We calculated the longitudinal speed of sound and Young's modulus of 12 crystals of space group P3m1 that contain phosphorus with PET-OMat-S in UPET, and the table collects the results.

| crystal | longitudinal speed of sound (km/s) | Young's modulus (GPa) |
|---|---|---|
| AlB3P2N2 | 9.99 | 246.6 |
| Al2AsP | 6.63 | 108.5 |
| Ta2NbMoP4 | 6.34 | 307.5 |
| Ga3P2N | 5.93 | 129.9 |
| Ga5InP6 | 5.64 | 110.5 |
| Ga3InP4 | 5.46 | 103.8 |
| Ga2AsP | 5.18 | 103.8 |
| In6PN5 | 5.05 | 111.4 |
| Ga3As2P | 5.00 | 100.8 |
| Al4In2BiAs4P | 4.45 | 69.5 |
| In2AsP | 4.22 | 70.2 |
| GaIn2Sb2P | 3.80 | 58.4 |

- Crystals with a higher Young's modulus mostly have a higher longitudinal speed of sound as well.
- The tendency does not hold for Ga3P2N and Al2AsP. Although Ga3P2N has the higher Young's modulus, 129.9 GPa compared with 108.5 GPa, its longitudinal speed of sound of 5.93 km/s is lower than the 6.63 km/s of Al2AsP.
- Among these crystals, GaIn2Sb2P has the lowest Young's modulus, 58.4 GPa, while that of Ta2NbMoP4 is highest, 307.5 GPa.

Calculations of this kind do not show whether all of these crystals can be made. Some of them exist only on paper.